The table below lists the density, maximum zone-centre phonon frequency without LO shift, mean nearest-neighbour distance and minimum optical phonon frequency of 9 crystals of three elements, all calculated with rigid-ion Morse in LAMMPS 22 Jul 2025.

| crystal | structure | density (g/cm³) | max. phonon at Γ, no LO shift (cm⁻¹) | mean nearest-neighbour distance (Å) | min. optical phonon at Γ (cm⁻¹) |
|---|---|---|---|---|---|
| Al2Si2O7 | Fd-3m | 3.9 | 1078 | 1.82 | -164.5 |
| Zr2TiO6 | Immm | 5.6 | 861 | 2.16 | -48.7 |
| MgSiO3 | Imm2 | 3.6 | 954 | 1.82 | -107.9 |
| MgZn3O4 | Cm | 5.0 | 651 | 1.96 | 116.5 |
| SiSn3O8 | P2 | 6.5 | 875 | 1.91 | 146.2 |
| Ca2SnO4 | Pbam | 4.7 | 724 | 2.13 | 93.3 |
| ZrTiO4 | P2/c | 4.4 | 919 | 1.94 | 157.2 |
| SnSiO4 | Pnc2 | 5.5 | 957 | 1.71 | 170.8 |
| Ca3ZnO4 | Pmm2 | 3.4 | 606 | 2.18 | -177.9 |

Of all crystals in the table, SiSn3O8 has the highest density (6.5 g/cm³) and Ca3ZnO4 the lowest density (3.4 g/cm³). There is a rough trend that the density is higher where the minimum optical phonon frequency is higher.

The trend breaks for ZrTiO4 and Zr2TiO6. ZrTiO4 has a minimum optical phonon frequency of 157.2 cm⁻¹ and Zr2TiO6 one of -48.7 cm⁻¹, yet the density is 4.4 g/cm³ for ZrTiO4 and 5.6 g/cm³ for Zr2TiO6, so lower for ZrTiO4. Averaged over the 3 crystals that contain tin, the density is 5.6 g/cm³. For the rest it is 4.3 g/cm³. The table lists imaginary phonon frequencies as negative values. Any of those means this form of the structure is not stable.